We calculated the minimum direct gaps of 14 crystals of four elements with PW91, running the calculations in SIESTA 5.4.2. The table gathers the results. The structures used here were relaxed beforehand with PBE, another method. The mean atomic mass was not calculated in the usual sense. You can get it from the formula alone.

| crystal | structure | minimum direct gap (eV) | mean atomic mass (u) |
|---|---|---|---|
| MgSc2Si2O8 | P-3c1 | 4.9 | 23 |
| BaSc2Si2O8 | P-3c1 | 4.7 | 32 |
| Li2TaNbO6 | C2/c | 3.9 | 38 |
| LaScAl2O6 | P-3m1 | 3.9 | 33 |
| TaNbH2O6 | C2/c | 3.7 | 37 |
| LaLuAl2O6 | P-3m1 | 3.6 | 46 |
| SrZrAl2O6 | R32 | 3.5 | 33 |
| CaZr2PbO6 | P4/mmm | 2.8 | 53 |
| ZrTiPb2O6 | I4mm | 2.8 | 65 |
| SrLi4Se2Br2 | P4/mmm | 2.7 | 48 |
| Ba2HfTiO6 | P4/mmm | 2.0 | 60 |
| LaCuSO | P4/nmm | 1.8 | 63 |
| SrSc2SnO6 | R32 | 1.4 | 39 |
| TiFe2PbO6 | R3 | 0.9 | 46 |

There is a tendency here, though not a strict law. A larger minimum direct gap generally goes with a lower mean atomic mass. The trend breaks for ZrTiPb2O6 and TiFe2PbO6: ZrTiPb2O6 has a larger minimum direct gap (2.8 eV, against 0.9 eV for TiFe2PbO6), but the mean atomic mass of ZrTiPb2O6 is higher, at 65 u against 46 u. Start by finding the ends of the range. MgSc2Si2O8 has the largest minimum direct gap in the table, 4.9 eV, and TiFe2PbO6 has the smallest minimum direct gap, 0.9 eV.